Results for crystals of space group Pmm2: volume per atom and maximum zone-centre phonon frequency without LO shift

Below are the calculated volume per atom and maximum zone-centre phonon frequency without LO shift of 9 crystals of space group Pmm2. The calculations used PBEsol as implemented in the unnamed plane-wave code. The mean atomic mass is not a result of the calculations, but follows directly from the chemical formula.

| crystal | volume per atom (Å³) | mean atomic mass (u) | max. phonon at Γ, no LO shift (cm⁻¹) |
|---|---|---|---|
| TiNbCN | 10.53 | 41.7 | 600.18 |
| Zn3CdO4 | 12.70 | 46.6 | 525.94 |
| Zn3CdS4 | 20.46 | 54.6 | 331.76 |
| NbWCN | 10.52 | 75.7 | 669.50 |
| Zn3CdSe4 | 23.68 | 78.1 | 223.20 |
| GaIn3Sb3As | 31.43 | 106.8 | 207.74 |
| TaWMo2As4 | 16.13 | 107.0 | 287.76 |
| ZrHf3 | 21.82 | 156.7 | 166.40 |
| TaGaCd2Bi4 | 34.45 | 163.9 | 180.64 |

The maximum zone-centre phonon frequency without LO shift ranges from 166.40 cm⁻¹ for ZrHf3 to 669.50 cm⁻¹ for NbWCN. There is a general tendency for a larger volume per atom to go with a lower maximum zone-centre phonon frequency without LO shift. A departure from this pattern is seen for GaIn3Sb3As and ZrHf3. Their volumes per atom are 31.43 Å³ and 21.82 Å³, so GaIn3Sb3As has the larger volume per atom, but the maximum zone-centre phonon frequencies without LO shift are 207.74 cm⁻¹ and 166.40 cm⁻¹, so the maximum zone-centre phonon frequency without LO shift of GaIn3Sb3As is higher. Within the series Zn3CdO4 525.94 cm⁻¹, Zn3CdS4 331.76 cm⁻¹, Zn3CdSe4 223.20 cm⁻¹, where one element is replaced by the next one down its group, the maximum zone-centre phonon frequency without LO shift decreases every time. Whether every crystal considered here can be made is not something these calculations can establish, and some exist only on paper.